### Results for crystals of two elements: density of states near the Fermi level, maximum zone-centre phonon frequency without LO shift and volume per atom

The table below lists the density of states near the Fermi level, maximum zone-centre phonon frequency without LO shift and volume per atom of 10 crystals of two elements, as they were calculated with BEEF-vdW in VASP.

```
crystal    structure  DOS within 0.2 eV of the Fermi level (states/eV per atom)  max. phonon at Γ, no LO shift (cm⁻¹)  volume per atom (Å³)
VO2         P4_2/mnm                                                       0.54                                653.99                  10.1
NiN      zinc blende                                                       0.95                                501.40                  10.3
CrNi4           I4/m                                                       1.35                                273.36                  11.0
VSe          WC type                                                       0.95                                291.75                  15.8
TaAl3         I4/mmm                                                       0.17                                352.18                  15.9
TiPd            Pmma                                                       1.32                                231.46                  15.9
TiSe         WC type                                                       0.24                                276.00                  17.4
HfSe         WC type                                                       0.09                                207.71                  19.6
ZrSe         WC type                                                       0.11                                227.78                  20.4
LaGa2       I4_1/amd                                                       0.75                                224.92                  24.3
```

The maximum zone-centre phonon frequency without LO shift and the volume per atom largely ran against each other: a higher maximum zone-centre phonon frequency without LO shift usually came with a smaller volume per atom. This did not hold for TaAl3 and CrNi4. The maximum zone-centre phonon frequency without LO shift of TaAl3 was higher (352.18 cm⁻¹ against 273.36 cm⁻¹), while its volume per atom was larger (15.9 Å³ against 11.0 Å³). Of all the crystals listed, VO2 had the highest maximum zone-centre phonon frequency without LO shift and HfSe the lowest.